Computed formation energy, Fermi velocity and density of states near the Fermi level for crystals of two elements

Listed below are 9 crystals of two elements together with their formation energy, Fermi velocity and density of states near the Fermi level. These values were obtained from r2SCAN+SOC calculations in the unnamed plane-wave code. It should be kept in mind that the mean atomic mass follows from the composition and was not calculated.

| crystal | formation energy (eV/atom) | mean Fermi velocity (×10⁵ m/s) | DOS within 0.2 eV of the Fermi level (states/eV per atom) | mean atomic mass (u) |
|---|---|---|---|---|
| AuSn (NiAs type) | -0.139 | 11.334 | 0.3 | 157.8 |
| TiMo (Cmmm) | -0.073 | 4.646 | 1.1 | 71.9 |
| AuPb (NiAs type) | -0.064 | 10.430 | 0.3 | 202.1 |
| MoB2 (P6/mmm) | -0.271 | 6.668 | 0.5 | 39.2 |
| AuSi (NiAs type) | 0.178 | 8.529 | 0.4 | 112.5 |
| BaZn (CsCl type) | -0.156 | 6.273 | 0.7 | 101.4 |
| BaSi2 (P6/mmm) | -0.394 | 5.855 | 0.6 | 64.5 |
| Ti3In (P4/mmm) | -0.139 | 2.446 | 1.3 | 64.6 |
| PbBi (P4/mmm) | 0.081 | 10.058 | 0.5 | 208.1 |

As a rule, though not without exceptions, the crystals with the higher formation energy are also those with the higher mean atomic mass. The tendency is not followed by AuSi and AuPb. Here AuSi has the higher formation energy, 0.178 eV/atom compared with -0.064 eV/atom, while its mean atomic mass of 112.5 u is lower than the value of 202.1 u for AuPb.